### Calculated volume per atom, density and density of states near the Fermi level of crystals of space group P-3m1

Below are 6 crystals of space group P-3m1. Their volume per atom, density and density of states near the Fermi level were calculated using PBE as implemented in VASP.

| crystal | volume per atom (Å³) | density (g/cm³) | DOS within 0.2 eV of the Fermi level (states/eV per atom) |
|---|---|---|---|
| Hf2TiCN2 | 11.314 | 10.88 | 0.345 |
| HfTa2C3 | 11.616 | 13.73 | 0.278 |
| Fe3Co2Pt | 12.467 | 10.67 | 1.084 |
| Al3NiRu2 | 13.033 | 7.26 | 0.240 |
| Ti3Ni2 | 15.440 | 5.61 | 1.235 |
| AuSn2Sb | 27.392 | 8.43 | 0.476 |

The density generally runs against the volume per atom: where one is larger, the other is usually lower. The tendency does not hold for HfTa2C3 against Hf2TiCN2: the volume per atom is larger for HfTa2C3 (11.616 Å³ against 11.314 Å³), whereas its density is higher (13.73 g/cm³ against 10.88 g/cm³).

HfTa2C3 is denser than Hf2TiCN2 despite its larger volume per atom, because its atoms are heavier on average (96.07 u against 74.15 u). Of these crystals, HfTa2C3 has the highest density, at 13.73 g/cm³, whilst Ti3Ni2 has the lowest density, at 5.61 g/cm³.